Crystals of space group I-4m2 that contain nitrogen: volume per atom and minimum optical phonon frequency

Calculations with PET-OMAD-S in UPET provided the volume per atom and minimum optical phonon frequency of 11 crystals of space group I-4m2 that contain nitrogen, which are summarized in the table below. The mean atomic mass listed in the table is not a calculated result. It follows directly from the chemical formula.

| crystal | mean atomic mass (u) | volume per atom (Å³) | min. optical phonon at Γ (cm⁻¹) |
|---|---|---|---|
| Zr2TiMoN4 | 47.79 | 10.69 | -137.67 |
| YSc2BN4 | 30.71 | 11.19 | -547.91 |
| Al2In2BN5 | 36.44 | 11.24 | -214.33 |
| YSc2AlN4 | 32.73 | 11.45 | -199.42 |
| YSc2GaN4 | 38.07 | 11.71 | -131.79 |
| Al2BAsN2 | 27.95 | 11.75 | -105.64 |
| YAlIn2N4 | 50.19 | 12.14 | -234.80 |
| AlGa2Bi2N5 | 65.44 | 14.28 | -114.67 |
| Ga3AsN2 | 52.02 | 14.54 | 97.50 |
| AlIn6N7 | 58.14 | 14.70 | 59.87 |
| Ga3As2N | 62.17 | 18.32 | 65.96 |

Of all entries, YSc2BN4 shows the lowest minimum optical phonon frequency, -547.91 cm⁻¹, and Ga3AsN2 the highest, 97.50 cm⁻¹. The minimum optical phonon frequency and the volume per atom tend to rise together: a higher minimum optical phonon frequency usually comes with a larger volume per atom. Against this trend, Zr2TiMoN4 has a higher minimum optical phonon frequency than YAlIn2N4 (-137.67 cm⁻¹ versus -234.80 cm⁻¹), and still the volume per atom of Zr2TiMoN4 is smaller: 10.69 Å³ against 12.14 Å³. The mean minimum optical phonon frequency is -49.85 cm⁻¹ for the crystals outside the group of 4 that contain yttrium, and -278.48 cm⁻¹ within that group.

In the table of phonon frequencies, a negative value stands for an imaginary frequency. Where one appears, the structure is not stable in this form.